Computed density and volume per atom of selected crystals of space group Pa-3

For 9 crystals of space group Pa-3, the density and volume per atom were calculated with PET-MAD-S 1.6 using UPET 0.3.1, and the results are collected in the table below. The mean atomic mass is not a result of the calculations. It follows directly from the chemical formula.

<table>
<tr><th>crystal</th><th>density (g/cm³)</th><th>volume per atom (Å³)</th><th>mean atomic mass (u)</th></tr>
<tr><td>AlHO2</td><td>3.7</td><td>6.725</td><td>15.0</td></tr>
<tr><td>PtN2</td><td>13.2</td><td>9.364</td><td>74.4</td></tr>
<tr><td>NiP2</td><td>5.0</td><td>13.476</td><td>40.2</td></tr>
<tr><td>NiS2</td><td>4.6</td><td>14.681</td><td>40.9</td></tr>
<tr><td>RuS2</td><td>6.1</td><td>14.989</td><td>55.1</td></tr>
<tr><td>SnSe2O6</td><td>4.5</td><td>15.387</td><td>41.4</td></tr>
<tr><td>GeS2</td><td>4.2</td><td>18.007</td><td>45.6</td></tr>
<tr><td>NbAs2</td><td>6.3</td><td>21.480</td><td>80.9</td></tr>
<tr><td>HgSe2</td><td>7.6</td><td>26.084</td><td>119.5</td></tr>
</table>

- Of the crystals in the table, PtN2 has the highest density (13.2 g/cm³) and AlHO2 the lowest density (3.7 g/cm³).
- As the density becomes higher, the mean atomic mass mostly becomes higher too, with some exceptions.
- NiP2 and GeS2 go against this tendency. The density is higher for NiP2 (5.0 g/cm³) than for GeS2 (4.2 g/cm³), whereas the mean atomic mass of NiP2, 40.2 u, is lower than that of GeS2, 45.6 u.
- Although the atoms of GeS2 are heavier, it is the less dense of the two because they take up more room: a volume per atom of 18.007 Å³ against 13.476 Å³ for NiP2. Since density is the mean atomic mass divided by the volume per atom, this accounts for the difference.